Using the unnamed code and r2SCAN, we calculated the density of states near the Fermi level and maximum atomic spin moment of 9 films that contain hafnium, and the table that follows lists them for each crystal. The crystal structures used here had been relaxed beforehand with PBEsol.

| crystal | crystal structure | film | DOS within 0.2 eV of the Fermi level (states/eV per atom) | max. spin moment of an atom (μB) |
|---|---|---|---|---|
| HfMnGe(10-10) | P-62m | 5.7 Å | 0.713 | 3.40 |
| HfFeGe(10-10) | P-62m | 11.2 Å | 0.572 | 2.65 |
| HfVN2(11-20) | P-6m2 | 8.9 Å | 0.524 | 1.27 |
| Hf2Mn5Pd3Ge5(10-10) | – | 10 Å, Hf at the surface | 0.510 | 3.73 |
| HfVSe4(001) | P2_1/c | 8.9 Å | 0.378 | 1.66 |
| Hf2V2SO7(010) | – | 13 Å, S at the surface | 0.266 | 1.02 |
| Hf2V2SeO7(010) | – | 13 Å, Se at the surface | 0.264 | 1.11 |
| HfVO4(010) | – | 13 Å, O at the surface | 0.172 | 0.90 |
| Sr2HfRuO6(100) | I4/m | 11.2 Å | 0.154 | 1.07 |

As a rule, though not without exceptions, the crystals whose density of states near the Fermi level is higher are also those whose maximum atomic spin moment is larger. Not every pair follows the trend. Compare HfFeGe(10-10) and Hf2Mn5Pd3Ge5(10-10): the density of states near the Fermi level is 0.572 states/eV per atom for HfFeGe(10-10) and 0.510 states/eV per atom for Hf2Mn5Pd3Ge5(10-10), while the maximum atomic spin moment is 2.65 μB and 3.73 μB, so here the maximum atomic spin moment is smaller for the crystal whose density of states near the Fermi level is higher. The maximum atomic spin moment ranges from 0.90 μB for HfVO4(010) up to 3.73 μB for Hf2Mn5Pd3Ge5(10-10). If we split the table into the 3 crystals that contain germanium and the remaining ones, the mean maximum atomic spin moment is 3.26 μB for the first group and 1.17 μB for the second.